**Calculated density and mean nearest-neighbour distance of crystals that contain niobium**

What follows is a table of 11 crystals that contain niobium together with their density and mean nearest-neighbour distance, each value calculated with PBE in VASP.

```
crystal             density (g/cm³)  mean nearest-neighbour distance (Å)
TaNbCo4 (F-43m)                11.2                               2.5097
Ca2NbAlS6 (R3)                  2.7                               2.4593
TaNbSiC (R3m)                   9.2                               2.3262
Nb2B (CdI2 type)                7.3                               2.2672
TaNbCN (Pmm2)                  11.1                               2.2480
TaNbN2 (P-6m2)                 11.5                               2.2332
Ba2NbInO6 (P4/mmm)              6.4                               2.2035
TiNbW2C4 (Pmm2)                10.6                               2.1946
HfNb4N5 (I4/m)                  9.3                               2.1843
Ca2YNbO6 (Cc)                   3.9                               2.0715
NbRu2WO8 (P2/m)                 7.4                               1.9909
```

The density gives little indication of the mean nearest-neighbour distance here, since the two do not follow each other in any clear way. Averaged over the 4 crystals that contain tantalum, the density is 10.8 g/cm³. For the rest of the table the mean is 6.8 g/cm³. As is usual for PBE, the volumes are slightly larger than measured ones, and the densities accordingly slightly too low.